Results for crystals of space group R3 that contain iodine: mean nearest-neighbour distance, formation energy and lattice parameter c

rVV10 calculations in the unnamed plane-wave code give the mean nearest-neighbour distance, formation energy and lattice parameter c shown below for 6 crystals of space group R3 that contain iodine.

| crystal | mean nearest-neighbour distance (Å) | formation energy (eV/atom) | c (Å) |
|---|---|---|---|
| PtIClO8 | 1.71 | 0.0236 | 22.2845 |
| PdIClO8 | 1.71 | 0.0047 | 21.9868 |
| NiIClO8 | 1.68 | -0.1617 | 21.8142 |
| TiFeI6 | 2.79 | -0.8543 | 19.6784 |
| TiCrI6 | 2.78 | -0.9591 | 19.7447 |
| TiAlI6 | 2.81 | -1.0607 | 19.8865 |

A higher formation energy mostly goes with a larger lattice parameter c. An exception: TiFeI6 has the higher formation energy (-0.8543 eV/atom against -1.0607 eV/atom for TiAlI6) but a smaller lattice parameter c (19.6784 Å against 19.8865 Å).

Averaged over the 3 crystals that contain chlorine, the lattice parameter c is 22.0285 Å. For the rest it is 19.7699 Å. Of all entries, PtIClO8 has the largest lattice parameter c, at 22.2845 Å, and TiFeI6 the smallest, at 19.6784 Å. In the series NiIClO8 21.8142 Å, PdIClO8 21.9868 Å, PtIClO8 22.2845 Å, the lattice parameter c increases with each step down the group.